Calculated volume per atom, formation energy and density for crystals of space group P-6m2

Below you will find 15 crystals of space group P-6m2 with their volume per atom, formation energy and density, all of them computed with PBE+D3(BJ) in GPAW.

```
crystal    volume per atom (Å³)  formation energy (eV/atom)  density (g/cm³)
Ti2NbMoS8                  18.1                       -1.18            4.148
ZrSeS                      22.8                       -1.35            4.920
TaMo3S8                    17.6                       -1.05            5.694
Mo2SeS3                    17.8                       -0.93            5.698
VTlP2Br2                   23.0                       -0.36            5.732
ZrReS4                     19.3                       -0.92            5.830
NbWS4                      18.0                       -1.06            6.237
Nb2ReWS8                   17.8                       -0.94            6.317
NbReS4                     17.7                       -0.82            6.375
Hf3ReS8                    20.4                       -1.19            6.647
GaAuTe2                    31.3                        0.10            6.932
HgSiN2                     14.5                        1.18            7.329
VWMo2Se8                   19.6                       -0.66            7.479
TaAlTe4                    25.8                       -0.19            7.713
ReTeSe                     21.4                        0.06           10.138
```

As a rule, a higher density goes with a higher formation energy in this table, with some exceptions. Compare Hf3ReS8 and Mo2SeS3: the density is higher for Hf3ReS8 (6.647 g/cm³, against 5.698 g/cm³), but the formation energy is lower (-1.19 eV/atom, against -0.93 eV/atom). The lowest density belongs to Ti2NbMoS8, at 4.148 g/cm³. The highest belongs to ReTeSe, at 10.138 g/cm³.